We consider 8 crystals of space group Immm that contain molybdenum. For each of them, bulk modulus, volume per atom, shear modulus and formation energy were calculated with PBEsol, using the unnamed plane-wave code.

| crystal | bulk modulus (GPa) | volume per atom (Å³) | shear modulus (GPa) | formation energy (eV/atom) |
|---|---|---|---|---|
| ZrHf2MoPb2 | 109 | 21.686 | 27.08 | -0.03 |
| NbMo3 | 256 | 15.805 | 111.44 | -0.09 |
| AlMo3 | 229 | 15.101 | 104.44 | -0.09 |
| VMo3 | 263 | 14.696 | 114.24 | -0.10 |
| CoWMo2Si8 | 212 | 12.961 | 141.39 | -0.42 |
| Lu2WMoO8 | 193 | 12.462 | 78.15 | -2.64 |
| Ni2Mo | 261 | 11.883 | 107.20 | -0.11 |
| MoB4 | 292 | 8.379 | 252.16 | -0.21 |

The largest volume per atom in the table belongs to ZrHf2MoPb2, at 21.686 Å³. The smallest belongs to MoB4, at 8.379 Å³. A tendency appears when we sort by the formation energy. As the formation energy becomes higher, the volume per atom mostly becomes larger. An example against the trend is Ni2Mo compared with CoWMo2Si8. With -0.11 eV/atom against -0.42 eV/atom, Ni2Mo has the higher formation energy. Its volume per atom, however, is smaller: 11.883 Å³ against 12.961 Å³. We find the same kind of exception for MoB4 and Lu2WMoO8. Here MoB4 has the higher formation energy, -0.21 eV/atom compared with -2.64 eV/atom. Its volume per atom should then follow the tendency. Instead, the volume per atom of MoB4 is smaller, at 8.379 Å³ compared with 12.462 Å³ for Lu2WMoO8. The calculations describe the crystals, but not whether they can be made. Some of these crystals have never existed outside of calculations.